# Maximum atomic spin moment and density of states near the Fermi level for a set of point defects in crystals that contain ruthenium

The following 9 point defects in crystals that contain ruthenium were calculated with r2SCAN in the unnamed plane-wave code, and the table gives their maximum atomic spin moment and density of states near the Fermi level. Structures were taken from a prior relaxation with PBE.

```
crystal    crystal structure                                                              defect  max. spin moment of an atom (μB)  DOS within 0.4 eV of the Fermi level (states/eV per atom)
Ba2TiRuO6             P4/mmm                                          Nb-doped, cell of 40 atoms                               1.0                                                       0.16
Sr2HfRuO6               C2/m                                          La-doped, cell of 40 atoms                               1.0                                                       0.25
TaAlRu2               P4/mmm                                          Mo-doped, cell of 32 atoms                               1.0                                                       0.25
TiRuO4                  Cmmm                                          In-doped, cell of 24 atoms                               1.3                                                       0.25
GdPdRuSi2              I-4m2                                 Si-on-Pd antisite, cell of 25 atoms                               7.1                                                       0.46
Au4Ru                   R-3m                  14.3% Pt, +1.5% biaxial strain in the (0001) plane                               1.5                                                       0.48
NiRu3                  P-6m2  Fe-doped, +1% biaxial strain in the (0001) plane, cell of 36 atoms                               3.1                                                       0.97
Pd3Ru3Re2               C2/m                                          Fe-doped, cell of 32 atoms                               3.1                                                       1.02
Co2Ni2Ru                R-3m                                                              25% Mn                               3.0                                                       1.07
```

Crystals with a larger maximum atomic spin moment tend to have a higher density of states near the Fermi level as well, though not in every case. The tendency does not hold for the Si-on-Pd antisite in GdPdRuSi2 compared with Co2Ni2Ru with 25% Mn. With a larger maximum atomic spin moment (7.1 μB, against 3.0 μB for Co2Ni2Ru with 25% Mn), the Si-on-Pd antisite in GdPdRuSi2 has a lower density of states near the Fermi level, 0.46 states/eV per atom against 1.07 states/eV per atom. At the upper end of the density of states near the Fermi level range is Co2Ni2Ru with 25% Mn with 1.07 states/eV per atom. At the lower end is Nb-doped Ba2TiRuO6 with 0.16 states/eV per atom. The 3 crystals that contain oxygen have a mean density of states near the Fermi level of 0.22 states/eV per atom. For the others the mean is 0.71 states/eV per atom.